Here are density of states near the Fermi level, shear modulus and elastic constant C44 for 9 crystals of three elements. Every value was calculated with PBEsol, using VASP 6.6.1.

| crystal | DOS within 0.2 eV of the Fermi level (states/eV per atom) | shear modulus (GPa) | C44 (GPa) |
|---|---|---|---|
| ZnPbSe2 (R-3m) | 0.1 | 24 | 30 |
| LuSc3N (Pm-3m) | 1.6 | 28 | 43 |
| Li2CuGe (F-43m) | 0.3 | 47 | 74 |
| Cd2AgAu (Heusler) | 0.2 | 18 | 57 |
| Ga2SbP (P3m1) | 0.1 | 36 | 30 |
| Ga2TeS (R-3m) | 0.4 | 21 | 24 |
| KFeF3 (cubic perovskite) | 0.8 | 29 | 24 |
| AlCu2Ag2 (I4mm) | 0.3 | 38 | 75 |
| ZrHfB2 (P4/mmm) | 0.6 | 87 | 52 |

There's no obvious connection between density of states near the Fermi level and shear modulus in these numbers.